For 14 crystals of space group F-43m that contain nitrogen, the Young's modulus, lattice parameter a and formation energy were computed at the PET-OMAD-S level with UPET 0.3.1. The results are collected in the table. The mean atomic mass is not a result of the calculations but follows directly from the formula.

```
crystal    mean atomic mass (u)  Young's modulus (GPa)   a (Å)  formation energy (eV/atom)
GeSn5N8                   55.59                    269  8.9110                      0.0578
ZnSnN2                    53.03                    156  9.5319                      0.0273
TiSn5N8                   53.82                    254  8.9495                     −0.1631
ZrSn5N8                   56.92                    243  9.0561                     −0.2062
HfSn5N8                   63.15                    260  9.0373                     −0.2210
Si5PbN8                   32.83                    427  8.0579                     −0.7049
Si5CN8                    18.89                    451  7.5709                     −0.7313
ZrSi4GeN8                 27.73                    307  8.0879                     −0.9596
ZrSi5N8                   24.55                    338  8.0265                     −1.0751
HfSi5N8                   30.78                    341  8.0118                     −1.1068
TiSi5N8                   21.45                    387  7.8877                     −1.1449
Hf5GeN8                   76.94                    258  8.8778                     −1.4820
Zr5SiN8                   42.59                    267  8.8835                     −1.4873
Hf5SiN8                   73.76                    276  8.8054                     −1.5915
```

Among the crystals listed, ZnSnN2 has the largest lattice parameter a, at 9.5319 Å, and Si5CN8 the smallest, at 7.5709 Å. Where the Young's modulus is higher, the lattice parameter a is, as a rule, smaller. An exception is formed by GeSn5N8 and Hf5GeN8: the Young's modulus of GeSn5N8 (269 GPa) is higher than that of Hf5GeN8 (258 GPa), yet its lattice parameter a (8.9110 Å) is larger than that of Hf5GeN8 (8.8778 Å). When the 8 crystals that contain silicon are taken separately, their mean lattice parameter a is 8.1664 Å, against 9.0606 Å for all others. The series TiSi5N8 7.8877 Å, ZrSi5N8 8.0265 Å, HfSi5N8 8.0118 Å differs only in one element, taken successively further down its group. No steady trend in the lattice parameter a is seen.